Each of the 14 films with (100) faces in the table was calculated with rev-vdW-DF2 in CP2K, and the columns give the resulting electron affinity, ionisation energy and band gap. The crystal structures were relaxed beforehand with a different method, PBEsol.

| crystal | crystal structure | film | electron affinity (eV) | ionisation energy (eV) | band gap (eV) |
|---|---|---|---|---|---|
| ZnSb2O6(100) | P4_2/mnm | 9.4 Å | 7.04 | 8.41 | 1.38 |
| GaInS2(100) | Pmn2_1 | 3.8 Å | 4.44 | 5.63 | 1.19 |
| LiBiTeSe(100) | Pmn2_1 | 6.7 Å | 4.41 | 5.06 | 0.65 |
| ZnCd2SeS2(100) | I-4m2 | 6.1 Å | 4.19 | 5.71 | 1.52 |
| Cu2GeTe3(100) | Imm2 | 4.3 Å | 4.08 | 4.56 | 0.47 |
| Sc3In2N5(100) | C2/m | 18.6 Å | 3.89 | 4.08 | 0.18 |
| Cd5TeSe2S2(100) | Imm2 | 4.3 Å | 3.84 | 5.84 | 2.00 |
| SiGe(100) | Iba2 | 6.8 Å, H-capped | 3.79 | 4.39 | 0.61 |
| MgScSe2I(100) | I-4m2 | 4.3 Å | 3.62 | 5.30 | 1.68 |
| PbBrF(100) | P4/nmm | 4.1 Å | 3.59 | 7.03 | 3.44 |
| BaAl2Te4(100) | I422 | 4.2 Å | 3.30 | 5.26 | 1.96 |
| ZrHfO4(100) | Pmmn | 7.1 Å | 2.66 | 6.15 | 3.49 |
| HfO2(100) | P4_2/nmc | 5.4 Å | 2.30 | 4.91 | 2.61 |
| CsCSN(100) | Pnma | 7.9 Å | 1.58 | 5.31 | 3.72 |

The electron affinity ranges from 1.58 eV for CsCSN(100) to 7.04 eV for ZnSb2O6(100). The electron affinity generally runs against the band gap: a larger band gap mostly comes with a smaller electron affinity. The tendency does not hold for ZnSb2O6(100) and Sc3In2N5(100). With 1.38 eV against 0.18 eV, ZnSb2O6(100) leads in band gap, while its electron affinity of 7.04 eV is larger than the 3.89 eV of Sc3In2N5(100). A further exception is ZnCd2SeS2(100), which has a larger band gap than SiGe(100) (1.52 eV against 0.61 eV) but a larger electron affinity (4.19 eV against 3.79 eV).